The table below lists the minimum direct gaps of 9 crystals of space group Imm2 that contain phosphorus, as calculated with PBE in GPAW. The geometries entering the workflow had already been relaxed using PBEsol, not the method of the property calculations. No calculation is needed for the mean atomic mass, since it follows from the formula alone.

```
crystal    minimum direct gap (eV)  mean atomic mass (u)
In5As2P3                      0.20                    82
GaIn4P5                       0.79                    68
Ga2InAsP2                     0.79                    65
AlGaTlP3                      0.95                    66
Al2InAsP2                     1.25                    51
Ga5As2P3                      1.27                    59
Al5As2P3                      1.31                    38
Al2GaAs2P                     1.55                    51
AlGa2P3                       2.06                    43
```

The two properties tend to move in opposite directions: where the minimum direct gap is larger, the mean atomic mass is usually lower. Not every pair fits the tendency. The minimum direct gap of AlGaTlP3 (0.95 eV) is larger than that of Ga2InAsP2 (0.79 eV), but the mean atomic mass of AlGaTlP3, 66 u, is higher than the 65 u found for Ga2InAsP2.

A mean minimum direct gap of 0.76 eV is found for the 4 crystals that contain indium, and one of 1.43 eV for the remaining crystals. Of the crystals in the table, AlGa2P3 has the largest minimum direct gap, at 2.06 eV, and In5As2P3 the smallest minimum direct gap, at 0.20 eV. The minimum direct gap drops steadily through the series Al5As2P3 1.31 eV, Ga5As2P3 1.27 eV, In5As2P3 0.20 eV, where one element is replaced by the next one down its group.